**A table of densities of states near the Fermi level for crystals of three elements**

We calculated the densities of states near the Fermi level of 11 crystals of three elements with PBEsol, using GPAW. The table shows the results. All structures used here had first been relaxed with PBE. The mean atomic mass in the table is not a calculated result but follows directly from the formula.

\begin{tabular}{lrr}
\hline
crystal & DOS within 0.2 eV of the Fermi level (states/eV per atom) & mean atomic mass (u) \\
\hline
TaVSe5 (Pm) & 0.721 & 90 \\
ZrAlNi (P-62m) & 0.536 & 59 \\
AlInMo6 (Pm-3) & 0.510 & 90 \\
FeBC (P6\_3mc) & 0.455 & 26 \\
Ge2Pb5C (Pm) & 0.411 & 149 \\
Pt6SbP (I4mm) & 0.397 & 165 \\
CuAgS2 (P2\_1/c) & 0.381 & 59 \\
Al5Co2Rh3 (C2/m) & 0.364 & 56 \\
Cu2NF (P-4m2) & 0.336 & 40 \\
Cu3Ag3Sn2 (Pm) & 0.248 & 94 \\
Ga2BC2 (I4/mmm) & 0.151 & 35 \\
\hline
\end{tabular}

The density of states near the Fermi level ranges from 0.151 states/eV per atom for Ga2BC2 to 0.721 states/eV per atom for TaVSe5. The mean atomic mass does not follow the density of states near the Fermi level in any clear way for these crystals.